### Results for crystals with the rock-salt structure: lattice parameter a, Fermi velocity, density and formation energy

The table below lists the lattice parameter a, Fermi velocity, density and formation energy of 6 crystals with the rock-salt structure. All values were calculated with LDA in CP2K.

<table>
<tr><th>crystal</th><th>a (Å)</th><th>mean Fermi velocity (×10⁵ m/s)</th><th>density (g/cm³)</th><th>formation energy (eV/atom)</th></tr>
<tr><td>NiH</td><td>3.63</td><td>4.492</td><td>8.26</td><td>-0.2354</td></tr>
<tr><td>CuTe</td><td>5.39</td><td>9.698</td><td>8.12</td><td>0.0283</td></tr>
<tr><td>CuSe</td><td>5.02</td><td>8.855</td><td>7.46</td><td>-0.1003</td></tr>
<tr><td>CuO</td><td>4.15</td><td>4.951</td><td>7.40</td><td>-0.6545</td></tr>
<tr><td>SnP</td><td>5.47</td><td>14.770</td><td>6.06</td><td>-0.0219</td></tr>
<tr><td>CuS</td><td>4.77</td><td>8.238</td><td>5.85</td><td>-0.2890</td></tr>
</table>

The sequence of the crystals is identical whether they are ordered by lattice parameter a or by Fermi velocity.